We consider 8 point defects in crystals that contain oxygen. Their gap between filled and empty levels and maximum atomic spin moment were calculated at the PBEsol level with SIESTA 5.4.2 and are listed in the table. The geometries were taken from a preceding relaxation with LDA.

| crystal | crystal structure | defect | gap between filled and empty levels (eV) | max. spin moment of an atom (μB) |
|---|---|---|---|---|
| Si3GeO8 | C2 | Si vacancy (site 2 of 2), cell of 23 atoms | 1.165 | 1.0 |
| ScAlO3 | R3c | Sn-doped, cell of 40 atoms | 0.175 | 0.3 |
| Zr3HfO8 | Pmm2 | N-doped, cell of 24 atoms | 0.155 | 0.5 |
| ZrO2 | P4_2/nmc | Zr vacancy, cell of 23 atoms | 0.041 | 0.6 |
| LiAsO3 | R-3 | Ge-doped, cell of 40 atoms | 0.000 | 0.1 |
| BaSrTi2O6 | Cm | Ti vacancy (site 1 of 2), cell of 29 atoms | 0.000 | 0.7 |
| Al3GaO6 | R3 | Zr-doped, cell of 40 atoms | 0.000 | 0.5 |
| HfGeO4 | Cmmm | Ge vacancy, cell of 23 atoms | 0.000 | 0.8 |

Sorting the crystals by maximum atomic spin moment does not bring any clear order into their gaps between filled and empty levels.